Calculations with r2SCAN+rVV10 in the unnamed code were carried out for 6 hafnium-doped crystals that contain oxygen, and the resulting substitution energy and maximum atomic spin moment are collected in the table.

```
crystal    crystal structure                      defect  substitution energy (eV)  max. spin moment of an atom (μB)
LiLa2FeO6                R-3  Hf-doped, cell of 40 atoms                      0.77                              2.38
NbVO5                     Cm  Hf-doped, cell of 28 atoms                      0.15                              0.72
BiVO4                 I4_1/a  Hf-doped, cell of 24 atoms                     -5.59                              0.67
LaVO4                 P2_1/c  Hf-doped, cell of 24 atoms                      1.20                              0.66
Sr3V2O8                 R-3m  Hf-doped, cell of 26 atoms                      2.33                              0.25
ScTaO4                  P2/c  Hf-doped, cell of 24 atoms                      1.88                              0.11
```

Where a crystal has a larger maximum atomic spin moment than another, its substitution energy is in most cases lower. Exceptions exist, such as Hf-doped LiLa2FeO6 compared with Hf-doped BiVO4. The maximum atomic spin moment of Hf-doped LiLa2FeO6 (2.38 μB) is larger than that of Hf-doped BiVO4 (0.67 μB), but its substitution energy (0.77 eV) is higher than -5.59 eV. Only neutral defects are considered. Their energies are for atoms exchanged with the pure elements.